Calculated with PBE in CP2K, the minimum direct gaps of 8 crystals that contain oxygen are collected in the table below. Relaxation of the structures had been done with PBEsol in advance. Unlike the other columns, the mean atomic mass comes directly from the formula.

```
crystal       structure  minimum direct gap (eV)  mean atomic mass (u)
NbTlPb2O6          Amm2                    1.720                 80.77
Y2AlGaO6             Cm                    3.918                 37.05
HfCdO3              R3c                    2.581                 67.78
MgCd3O4            P3m1                    0.146                 53.19
BaZrHfPbO6         Pmmm                    3.764                 71.02
AlAsO4          P-42_1m                    1.636                 27.65
ZnO         zinc blende                    0.687                 40.69
Ga2SnO4            Ama2                    3.055                 46.02
```

Minimum direct gap ranges from 0.146 eV for MgCd3O4 to 3.918 eV for Y2AlGaO6. For this set of crystals, mean atomic mass and minimum direct gap vary without any clear connection.